## Young's modulus, longitudinal speed of sound and Poisson's ratio for a set of crystals of space group I-4

We used UPET 0.3.1 with PET-OMat-S to calculate the Young's modulus, longitudinal speed of sound and Poisson's ratio of 8 crystals of space group I-4. The table shows the values.

```
crystal,Young's modulus (GPa),longitudinal speed of sound (km/s),Poisson's ratio
SrCdSn2P4,29.16,3.7,0.38
Li2InBS4,52.05,5.0,0.32
BeCu2GeTe4,65.09,3.9,0.29
CdCuGe2P4,80.02,5.1,0.31
Si4Ge5Sn,112.61,5.5,0.21
Al4SeC2S,163.52,7.9,0.24
SiGe5N8,271.78,8.0,0.26
Si4SnC5,363.86,9.7,0.17
```

Where the longitudinal speed of sound is higher, the Young's modulus is usually higher too. Compare Li2InBS4 and BeCu2GeTe4. The longitudinal speed of sound is 5.0 km/s for Li2InBS4 and 3.9 km/s for BeCu2GeTe4. The Young's modulus of Li2InBS4, 52.05 GPa, is nevertheless lower than that of BeCu2GeTe4, 65.09 GPa. Crystals that contain silicon (3 of them) have a mean Young's modulus of 249.42 GPa, compared with 77.97 GPa for the others.